**Sheets that contain niobium: layer spacing, work function and mean nearest-neighbour distance**

Here we report the layer spacing, work function and mean nearest-neighbour distance for 6 sheets that contain niobium, all calculated with rev-vdW-DF2 using CP2K 2026.2.

| crystal | form | layer spacing (Å) | work function (eV) | mean nearest-neighbour distance (Å) |
|---|---|---|---|---|
| HfNbS4 | 2 layers | 5.846 | 5.7 | 2.5027 |
| NbSe2 | turned 180°, Se over Se | 6.938 | 5.8 | 2.6241 |
| TaNbSe2S2 | 2 layers | 6.299 | 6.0 | 2.5115 |
| NbWS4 | 2 layers | 6.040 | 6.1 | 2.4269 |
| Nb3MoS8 | 2 layers | 6.051 | 6.2 | 2.4606 |
| NbS2 | 2 layers | 6.067 | 6.3 | 2.4798 |

The data show a tendency for the mean nearest-neighbour distance to follow the layer spacing, so crystals with a larger layer spacing mostly show a larger mean nearest-neighbour distance. Compare Nb3MoS8 with HfNbS4: Nb3MoS8 has a larger layer spacing (6.051 Å against 5.846 Å), and still its mean nearest-neighbour distance is smaller (2.4606 Å against 2.5027 Å). HfNbS4 shows the smallest layer spacing (5.846 Å), while NbSe2 shows the largest (6.938 Å).